C-axis phonon-limited resistivity at 300 K, c-axis Drude plasma energy and density of states near the Fermi level in crystals of space group I4/mmm

This table gives c-axis phonon-limited resistivity at 300 K, c-axis Drude plasma energy and density of states near the Fermi level for 8 crystals of space group I4/mmm, all values calculated with r2SCAN in the unnamed code.

```
crystal	c-axis phonon-limited resistivity at 300 K (μΩ cm)	c-axis Drude plasma energy (eV)	DOS within 0.2 eV of the Fermi level (states/eV per atom)
CuAg2	2.45	8.893	0.3
VMo2	5.08	6.986	0.5
W2Mo	5.57	7.728	0.5
CaCo2Ge2	9.00	4.565	0.4
InAu3	13.37	7.707	0.3
Hf2TaC3	13.58	5.897	0.2
Zr3C2N	15.46	5.288	0.2
Ta2V	36.43	6.054	1.5
```

Density of states near the Fermi level and c-axis Drude plasma energy are not clearly related in these crystals.